## Crystals of three elements: density, mean nearest-neighbour distance and formation energy

Below are the density, mean nearest-neighbour distance and formation energy of 9 crystals of three elements. Each value was computed with r2SCAN in VASP 6.6.1.

```json
[
  {"crystal": "YAgO2 (R-3m)", "density (g/cm³)": 5.761, "mean nearest-neighbour distance (Å)": 2.1123, "formation energy (eV/atom)": -2.5352},
  {"crystal": "CsSnP (P6_3mc)", "density (g/cm³)": 4.616, "mean nearest-neighbour distance (Å)": 2.9350, "formation energy (eV/atom)": -0.4104},
  {"crystal": "NiAgSn8 (C222)", "density (g/cm³)": 7.670, "mean nearest-neighbour distance (Å)": 2.7241, "formation energy (eV/atom)": 0.0681},
  {"crystal": "CaCu2Sn2 (P4/nmm)", "density (g/cm³)": 6.393, "mean nearest-neighbour distance (Å)": 2.7342, "formation energy (eV/atom)": -0.3084},
  {"crystal": "LuPO3 (R-3c)", "density (g/cm³)": 6.535, "mean nearest-neighbour distance (Å)": 1.8034, "formation energy (eV/atom)": -2.1920},
  {"crystal": "ScAlO3 (I4/mcm)", "density (g/cm³)": 4.260, "mean nearest-neighbour distance (Å)": 1.9097, "formation energy (eV/atom)": -3.4367},
  {"crystal": "YScN2 (P4/nmm)", "density (g/cm³)": 5.102, "mean nearest-neighbour distance (Å)": 2.2562, "formation energy (eV/atom)": -2.0606},
  {"crystal": "CaCuBi (half-Heusler)", "density (g/cm³)": 7.062, "mean nearest-neighbour distance (Å)": 2.8794, "formation energy (eV/atom)": -0.5625},
  {"crystal": "AlIn3Se4 (Pm-3m)", "density (g/cm³)": 5.903, "mean nearest-neighbour distance (Å)": 2.8912, "formation energy (eV/atom)": -0.4721}
]
```

Of the crystals listed, NiAgSn8 has the highest formation energy, 0.0681 eV/atom, and ScAlO3 has the lowest, -3.4367 eV/atom. With some exceptions, the crystals with larger mean nearest-neighbour distances are also those with higher formation energies. AlIn3Se4 and NiAgSn8 run against this tendency. Although the mean nearest-neighbour distance of AlIn3Se4 is larger, 2.8912 Å as against 2.7241 Å, its formation energy (-0.4721 eV/atom) is lower than that of NiAgSn8 (0.0681 eV/atom).